Table of volume per atom, band gap and elastic constant C11: crystals that contain scandium

Here you will find 12 crystals that contain scandium together with their volume per atom, band gap and elastic constant C11. Every value comes from an RPBE calculation run in SIESTA.

```
crystal    structure  volume per atom (Å³)  band gap (eV)  C11 (GPa)
Sc3InN4       P4/mmm                  12.2           0.42     355.27
Sc3GaC         Pm-3m                  18.5           0.00     212.06
LaSc3O6           R3                  13.3           4.19     258.70
Sc3AlO6           R3                  11.3           4.30     313.10
ScAlO3           R3c                  10.2           4.64     350.56
ScAg       CsCl type                  20.9           0.00     109.20
ScGaCu2O4      P-3m1                  12.7           0.78     184.86
ScInO3           R32                  13.0           2.60     254.55
ScCd       CsCl type                  22.8           0.00      85.10
ScAl       CsCl type                  19.7           0.00      89.00
ScPt       CsCl type                  18.4           0.00     183.63
Lu2Mg9Sc       P-3m1                  24.7           0.00      81.53
```

Crystals with a higher elastic constant C11 tend to have a smaller volume per atom, though not in every case. The trend does not hold for LaSc3O6 and ScGaCu2O4. LaSc3O6 has a higher elastic constant C11 than ScGaCu2O4 (258.70 GPa and 184.86 GPa). Its volume per atom of 13.3 Å³ is still larger than the 12.7 Å³ of ScGaCu2O4. Averaged over the 5 crystals that contain oxygen, the elastic constant C11 is 272.35 GPa. For the remaining crystals it is 159.40 GPa. If you sort by elastic constant C11, Sc3InN4 comes out on top with 355.27 GPa, while Lu2Mg9Sc sits at the bottom with 81.53 GPa.